Band gap and isotopically pure lattice thermal conductivity at 300 K for a set of crystals of two elements

For 10 crystals of two elements, the band gap and isotopically pure lattice thermal conductivity at 300 K were calculated with rev-vdW-DF2, using Quantum ESPRESSO 7.5, and are given in the following table. The column of mean atomic masses does not derive from the calculations. It follows from the composition given by the formula.

\begin{tabular}{lrrrr}
\hline
crystal & structure & mean atomic mass (u) & band gap (eV) & lattice thermal conductivity at 300 K, single isotopes (W/(m K)) \\
\hline
InSe & P-6m2 & 97 & 0.17 & 6.49 \\
MgTe & R-3m & 76 & 2.04 & 5.67 \\
BeTe & P-3m1 & 68 & 1.90 & 20.49 \\
PdO2 & CdI2 type & 46 & 0.85 & 227.07 \\
NiO2 & CdI2 type & 30 & 0.79 & 235.67 \\
BS & P-3m1 & 21 & 2.04 & 151.69 \\
BeS & P-3m1 & 21 & 3.51 & 65.57 \\
BN & wurtzite & 12 & 5.23 & 1231.21 \\
BN & R3m & 12 & 4.09 & 275.38 \\
BN & zinc blende & 12 & 4.54 & 1732.48 \\
\hline
\end{tabular}

Crystals with a higher mean atomic mass tend to have a lower isotopically pure lattice thermal conductivity at 300 K. The tendency does not hold for PdO2 and BeS. With a mean atomic mass of 46 u, PdO2 exceeds BeS (21 u), but the isotopically pure lattice thermal conductivity at 300 K of PdO2, 227.07 W/(m K), is higher than that of BeS, 65.57 W/(m K). A mean isotopically pure lattice thermal conductivity at 300 K of 1079.69 W/(m K) is found for the 3 crystals that contain nitrogen, and one of 101.81 W/(m K) for the rest. The isotopically pure lattice thermal conductivity at 300 K ranges from 5.67 W/(m K) for MgTe to 1732.48 W/(m K) for BN (zinc blende).